Computed values of minimum optical phonon frequency and effective electron mass for crystals of space group P-6m2

This table holds calculated minimum optical phonon frequency and effective electron mass for 8 crystals of space group P-6m2. I ran the calculations in the unnamed code at the PBEsol level.

```
crystal     min. optical phonon at Γ (cm⁻¹)  electron mass (mₑ)
Na2LiCuTe2                            48.66               0.092
Mg4As2Se                              29.47               0.113
Mg4As2Te                            -128.89               0.115
Mg4As2S                               30.24               0.134
LuGaIn2O6                             56.29               0.210
Al2GaInO6                           -207.75               0.265
Sc5GaN6                              126.46               0.510
HfGeO4                               -85.50               0.740
```

Of the crystals listed, Sc5GaN6 has the highest minimum optical phonon frequency (126.46 cm⁻¹) and Al2GaInO6 the lowest minimum optical phonon frequency (-207.75 cm⁻¹). The minimum optical phonon frequency and the effective electron mass do not appear to be related in any clear way here. The 3 crystals that contain oxygen have a mean minimum optical phonon frequency of -78.99 cm⁻¹, the others one of 21.19 cm⁻¹.

In the phonon table, negative frequencies stand for imaginary ones. An imaginary frequency means that the structure is not stable in this form. These results say nothing about whether each crystal can be made. Some of the crystals have so far been described only on paper.